For 10 crystals that contain indium, the minimum direct gap and volume per atom were obtained from PBEsol calculations carried out in GPAW 26.7.0, and the results are compiled below. Whether all of these crystals can be synthesised is not established by calculations of this kind, and some are known only in theory.

```
crystal            minimum direct gap (eV)  volume per atom (Å³)
InTl2I3 (Cmmm)                         1.2                 34.93
AlGaInSb3 (Pmm2)                       0.2                 30.55
Al2In4SbAs5 (Cm)                       0.2                 27.18
Al2InAs3 (C222)                        1.1                 24.50
InAuS3 (Cc)                            1.5                 23.12
ScInS2 (P6_3/mmc)                      1.2                 21.36
Al5InP6 (Cm)                           1.7                 21.23
ScInCu2S4 (I-4)                        1.2                 20.58
VInO4 (C2/m)                           3.0                 13.80
GaInO3 (R3c)                           1.7                 11.15
```

A broad inverse correlation between volume per atom and minimum direct gap is observed, with a larger volume per atom mostly going together with a smaller minimum direct gap. One counterexample is found in InTl2I3, whose volume per atom is larger than that of Al2In4SbAs5 (34.93 Å³ against 27.18 Å³) while its minimum direct gap is larger (1.2 eV against 0.2 eV). A similar exception is presented by InAuS3 and ScInCu2S4. For InAuS3, a larger volume per atom was calculated (23.12 Å³, compared with 20.58 Å³ for ScInCu2S4), but the minimum direct gap obtained for InAuS3 (1.5 eV) is larger than that of ScInCu2S4, which amounts to 1.2 eV. With 34.93 Å³, the volume per atom of InTl2I3 is the largest in the set. The smallest volume per atom, 11.15 Å³, is calculated for GaInO3.